# The Debye temperature, mean nearest-neighbour distance and estimated Vickers hardness of crystals of 5 elements

In this example, CP2K and LDA were used to calculate the Debye temperature, mean nearest-neighbour distance and estimated Vickers hardness for 7 crystals of 5 elements, and the results are collected in the table below. Strictly speaking, the mean atomic mass is not a result of these calculations but a value that follows from the formula.

```
crystal               mean atomic mass (u)  elastic Debye temperature (K)  mean nearest-neighbour distance (Å)  estimated Vickers hardness (GPa)
Al3Ga3Sb2As3P (P31m)                 65.78                          341.5                                2.430                               6.1
AlGaIn2As2P2 (Fmm2)                  67.27                          327.3                                2.433                               5.7
Al2In2SbAsP2 (Pmm2)                  67.78                          314.4                                2.467                               5.2
Al2GaInSb2As2 (Pm)                   78.98                          286.6                                2.512                               5.0
AlIn3SbAsP2 (Cm)                     78.76                          279.6                                2.491                               4.7
AlGaIn2Sb2As2 (Pmm2)                 89.96                          254.4                                2.559                               4.4
AlGaIn2Sb3As (Amm2)                  95.82                          243.4                                2.598                               4.2
```

The highest Debye temperature belongs to Al3Ga3Sb2As3P, at 341.5 K. At the other end sits AlGaIn2Sb3As, whose Debye temperature of 243.4 K is the lowest in the table. For these crystals, ranking by estimated Vickers hardness and ranking by Debye temperature give the same list, with no exceptions. On average, the Debye temperature is 315.7 K for the 4 crystals that contain phosphorus and 261.5 K for the remaining ones.